Crystals of three elements, Debye temperature, volume per atom and estimated Vickers hardness from calculation

For 8 crystals of three elements, the Debye temperature, volume per atom and estimated Vickers hardness given below were calculated with PET-OMat-S+D3(BJ) using UPET 0.3.1.

```
crystal,structure,elastic Debye temperature (K),volume per atom (Å³),estimated Vickers hardness (GPa)
Ga2InN3,P3m1,511.2,12.890,12.6
Ga2InP3,P3m1,357.0,21.936,6.0
AlIn3N4,P-43m,456.9,14.227,10.5
Ga5As4P,Cm,330.2,22.362,6.0
Ga2InSb3,P6_3mc,217.1,30.896,3.5
GaAlSb2,Cm,264.4,28.991,4.4
Al5B2P7,Imm2,618.6,17.424,9.0
Ge3Sn3N8,Imm2,598.8,11.710,17.8
```

The volume per atom broadly runs against the estimated Vickers hardness: crystals whose estimated Vickers hardness is higher mostly have a smaller volume per atom.